Table of band gap, density and mean nearest-neighbour distance: crystals of space group Cmm2

This table collects 9 crystals of space group Cmm2. Their band gap, density and mean nearest-neighbour distance were calculated with VASP at the PBE level. No calculation was needed for the mean atomic mass, because it is set by the formula of each crystal.

```
crystal	band gap (eV)	density (g/cm³)	mean atomic mass (u)	mean nearest-neighbour distance (Å)
Na2Ag2TeO	1.5	3.88	68	2.2076
SrZrAg2Te4	1.1	5.72	113	2.8409
HfSi2PbO8	0.8	7.40	47	1.8544
Zn2Hg3Pb3Se8	0.4	6.40	124	2.6426
Si21Ge2Sn	0.2	2.64	36	2.3744
W2SiGeO8	0.0	8.13	50	1.8693
Ni3Pd5	0.0	10.62	89	2.6179
NbW2Mo3	0.0	12.74	125	2.7376
FeCo7	0.0	8.89	59	2.4698
```

- Looking at band gap and density side by side, most crystals with a larger band gap show a lower density.
- The trend does not hold for SrZrAg2Te4 and Si21Ge2Sn. SrZrAg2Te4 has a larger band gap than Si21Ge2Sn (1.1 eV and 0.2 eV). Its density of 5.72 g/cm³ is still higher than the 2.64 g/cm³ of Si21Ge2Sn.
- The 3 crystals that contain oxygen have a mean band gap of 0.8 eV. The others average 0.3 eV.

With PBE, calculated volumes are usually a bit larger than measured ones, and densities a bit smaller as a result.